Calculated formation energy, mean nearest-neighbour distance, density and minimum direct gap of crystals that contain titanium

Using the unnamed code with r2SCAN+D3(BJ), we calculated the formation energy, mean nearest-neighbour distance, density and minimum direct gap of 10 crystals that contain titanium. Here are the numbers.

| crystal | structure | formation energy (eV/atom) | mean nearest-neighbour distance (Å) | density (g/cm³) | minimum direct gap (eV) |
|---|---|---|---|---|---|
| HfTiSe2S2 | P2/m | −1.5740 | 2.5019 | 5.60 | 0.39 |
| TiPBr | P3m1 | −1.0348 | 2.4895 | 4.02 | 1.50 |
| ZrTiO4 | Pmma | −3.5008 | 1.9804 | 4.40 | 2.63 |
| Ti4BrN4Cl3 | Fmm2 | −1.8181 | 2.1553 | 3.53 | 0.89 |
| LaTi2CuO6 | P4/mmm | −2.9354 | 2.0691 | 5.71 | 1.59 |
| Zr2TiSnN4Cl4 | Fmm2 | −1.5662 | 2.1985 | 4.01 | 1.74 |
| Zr3TiSe8 | Pmm2 | −1.3672 | 2.5617 | 5.07 | 0.86 |
| Hf4TiSe8S2 | P3m1 | −1.5585 | 2.6194 | 6.73 | 0.39 |
| LiLaTi2O6 | P4/mmm | −3.3160 | 2.0711 | 4.88 | 2.67 |
| LaTi2AgO6 | P4/mmm | −3.0447 | 2.0795 | 6.27 | 2.56 |

Of all the crystals listed, TiPBr has the highest formation energy at −1.0348 eV/atom, while ZrTiO4 has the lowest at −3.5008 eV/atom. As a rule of thumb for this table, the larger the mean nearest-neighbour distance, the higher the formation energy, although the trend is not strict.

One exception is Hf4TiSe8S2 compared with TiPBr: Hf4TiSe8S2 has the larger mean nearest-neighbour distance of the two (2.6194 Å against 2.4895 Å), yet its formation energy is lower (−1.5585 eV/atom against −1.0348 eV/atom). Among the 4 crystals that contain oxygen, the mean formation energy comes to −3.1992 eV/atom. The other crystals reach a mean of −1.4865 eV/atom.